Crystals that contain tellurium: effective electron mass, effective hole mass and band gap

We compute the effective electron mass, effective hole mass and band gap of 12 crystals that contain tellurium with PBEsol, using VASP, and collect the results in the table. The column for mean atomic mass follows directly from each formula and involves no calculation of the crystal.

```
crystal                electron mass (mₑ)  hole mass (mₑ)  mean atomic mass (u)  band gap (eV)
GaCd2AgTe4 (I-42m)                  0.046           0.129                 114.1            0.4
MgCd5Te3Se3 (P3m1)                  0.062           0.179                 100.5            0.3
Zn2Cd2TeSe3 (Pm)                    0.072           0.187                  90.0            0.7
Zn2AlAgTe4 (I-42m)                  0.091           0.215                  97.0            1.1
GePb2Te3 (P3m1)                     0.126           0.159                 145.0            0.4
Mg2Zn2Te3S (Pmm2)                   0.150           0.477                  74.3            1.1
AgAuHg2Te2I2 (Pmc2_1)               0.176           0.249                 151.9            0.6
NaAlTe2 (I-42d)                     0.194           0.441                  76.3            2.1
Sr2Li2TeC (Pmn2_1)                  0.200           0.459                  54.8            0.6
Mg4Te2SeS (Amm2)                    0.210           0.443                  57.9            1.7
Be7HgTe8 (Pm)                       0.262           0.302                  80.3            1.0
Rb3Ga4TlTe4Se4 (C222)               0.286           0.672                  97.9            1.2
```

Of all entries, NaAlTe2 has the largest band gap, at 2.1 eV, and MgCd5Te3Se3 has the smallest, at 0.3 eV. Where the effective hole mass is larger, the band gap is usually larger too. An exception is Sr2Li2TeC, whose effective hole mass of 0.459 mₑ is larger than that of Zn2AlAgTe4 (0.215 mₑ), while its band gap, 0.6 eV, is smaller than that of Zn2AlAgTe4, 1.1 eV. Averaged over the 3 crystals that contain cadmium, the band gap comes to 0.5 eV, against 1.1 eV for the rest.